Calculated values of mean nearest-neighbour distance and Debye temperature for 11 crystals of three elements follow. Method: MACE-MPA-0, program: MACE 0.3.16.

\begin{tabular}{lrrr}
\hline
crystal & structure & mean nearest-neighbour distance (Å) & elastic Debye temperature (K) \\
\hline
Fe2Ni3Pt & P4/mmm & 2.54 & 388.4 \\
MnCd3S4 & Pmm2 & 2.50 & 212.7 \\
HgCdTe2 & P4/mmm & 3.08 & 152.3 \\
LuGaO3 & R3c & 2.00 & 414.9 \\
YAlO3 & R-3 & 1.99 & 566.6 \\
GaIn3Sb4 & Cm & 2.78 & 194.9 \\
TiAlCu2 & P4/mmm & 2.60 & 420.0 \\
MgGeAs2 & I-42d & 2.52 & 253.5 \\
TaNbAs4 & P2/c & 2.62 & 384.0 \\
NiPtSi & half-Heusler & 2.40 & 297.6 \\
Zr3GeO8 & P2/m & 2.03 & 572.2 \\
\hline
\end{tabular}

As a rule, the entries with larger mean nearest-neighbour distances show lower Debye temperatures. The trend breaks for TiAlCu2 and NiPtSi. Although the mean nearest-neighbour distance of TiAlCu2 is larger, at 2.60 Å against 2.40 Å, its Debye temperature of 420.0 K is higher than the 297.6 K of NiPtSi.

Another case is TaNbAs4 against MnCd3S4. The mean nearest-neighbour distance is 2.62 Å for TaNbAs4 and 2.50 Å for MnCd3S4, so TaNbAs4 has the larger mean nearest-neighbour distance. Its Debye temperature, however, is higher, at 384.0 K compared with 212.7 K for MnCd3S4. Mean Debye temperature: 517.9 K for the 3 entries that contain oxygen, 287.9 K for the rest. Of all entries, Zr3GeO8 reaches the highest Debye temperature (572.2 K), while HgCdTe2 has the lowest (152.3 K).